# Worked example: mean nearest-neighbour distance and surface energy of films that contain silver

All the values in the table below come from calculations, not measurements: PET-MAD-S 1.6 in UPET was used to work out the mean nearest-neighbour distance and surface energy of 12 films that contain silver.

| crystal | crystal structure | film | mean nearest-neighbour distance (Å) | surface energy (J/m²) |
|---|---|---|---|---|
| GaAgSe2(110) | I-42d | 8.6 Å | 2.4270 | 0.4 |
| Ag3Au(111) | Cu3Au type | 4.7 Å | 2.9118 | 0.9 |
| Al5Ag(100) | C2/m | 7.1 Å | 2.8219 | 1.0 |
| SrAgBiSe3(010) | P2_1/m | 10.4 Å | 2.7497 | 0.5 |
| Ba2Ag2BiP(11-20) | P-6m2 | 7.1 Å | 2.8225 | 0.7 |
| Y4InAgHg2(11-20) | R-3m | 5.2 Å | 3.0669 | 1.0 |
| Zr2Ag(001) | I4/mmm | 11.9 Å | 2.9847 | 2.5 |
| AgAu(11-20) | R-3m | 4.3 Å | 2.8309 | 1.1 |
| ScAg(110) | CsCl type | 9.6 Å | 2.8533 | 1.3 |
| Ag2SnTe2Se(010) | Cmc2_1 | 6.7 Å | 2.6810 | 0.2 |
| AlAgTe2(11-20) | P3m1 | 8.8 Å | 2.6189 | 0.1 |
| Ag2F(11-20) | CdI2 type | 6.1 Å | 2.4236 | 0.8 |

The surface energy and the mean nearest-neighbour distance tend to rise together in this table, although not without exception. Compare Ag2F(11-20) with Ag2SnTe2Se(010). Although Ag2F(11-20) has the higher surface energy of the two (0.8 J/m² and 0.2 J/m²), its mean nearest-neighbour distance of 2.4236 Å is smaller than the 2.6810 Å of Ag2SnTe2Se(010). Of the crystals in the table, Y4InAgHg2(11-20) has the largest mean nearest-neighbour distance, at 3.0669 Å, and Ag2F(11-20) has the smallest, at 2.4236 Å.